This table lists the band gaps of 14 crystals that contain caesium. The values were calculated with PBE in GPAW. The atomic positions and cells were relaxed with PBEsol beforehand. The mean atomic mass is not a calculated result. It follows directly from the chemical formula. PBE tends to give band gaps below the measured values.

| crystal | mean atomic mass (u) | band gap (eV) |
|---|---|---|
| CsPbI2Br (Pmmm) | 135 | 2.14 |
| Cs2LuAgI6 (Fm-3m) | 131 | 2.10 |
| Cs3I2Br (C2/m) | 122 | 4.01 |
| CsRbInAgI6 (F-43m) | 120 | 0.00 |
| Cs2AgBiIBr5 (I4mm) | 111 | 1.00 |
| Cs2Sn2I3Cl3 (P-4m2) | 99 | 0.29 |
| CsZr2As2 (I4/mmm) | 93 | 0.00 |
| Cs2HfS3 (P2_1/m) | 90 | 1.56 |
| CsAuCl3 (I4/mmm) | 87 | 0.52 |
| Cs2LiInBr6 (P4/mmm) | 87 | 0.36 |
| Cs6ZnCoCl10 (I-42m) | 71 | 1.24 |
| Cs2RbInF6 (Fm-3m) | 58 | 5.59 |
| CsSc2P2 (I4/mmm) | 57 | 0.00 |
| Cs2NaLiH4O4 (Cm) | 30 | 2.88 |

In mean atomic mass, Cs3I2Br and CsRbInAgI6 are very close, at 122 u and 120 u. In band gap, they are far apart, at 4.01 eV and 0.00 eV. I could not find a clear trend between the mean atomic mass and the band gap in this table.